# Table of lattice parameter c, lattice parameter b and volume per atom for crystals of space group Ama2 that contain tungsten

Below are 6 crystals of space group Ama2 that contain tungsten with their lattice parameter c, lattice parameter b and volume per atom, all computed with PBE using Quantum ESPRESSO.

<table>
<tr><th>crystal</th><th>c (Å)</th><th>b (Å)</th><th>volume per atom (Å³)</th></tr>
<tr><td>HfWN2</td><td>10.257</td><td>5.941</td><td>11.0</td></tr>
<tr><td>TaW3</td><td>7.255</td><td>7.253</td><td>16.9</td></tr>
<tr><td>NbW3</td><td>7.235</td><td>7.233</td><td>16.8</td></tr>
<tr><td>W3Mo</td><td>7.158</td><td>7.156</td><td>16.3</td></tr>
<tr><td>TiW3</td><td>7.141</td><td>7.152</td><td>16.3</td></tr>
<tr><td>ReW2Mo</td><td>7.098</td><td>7.097</td><td>15.9</td></tr>
</table>

The largest lattice parameter c belongs to HfWN2, at 10.257 Å, and the smallest lattice parameter c to ReW2Mo, at 7.098 Å. No pattern connecting lattice parameter b and lattice parameter c emerges from this table.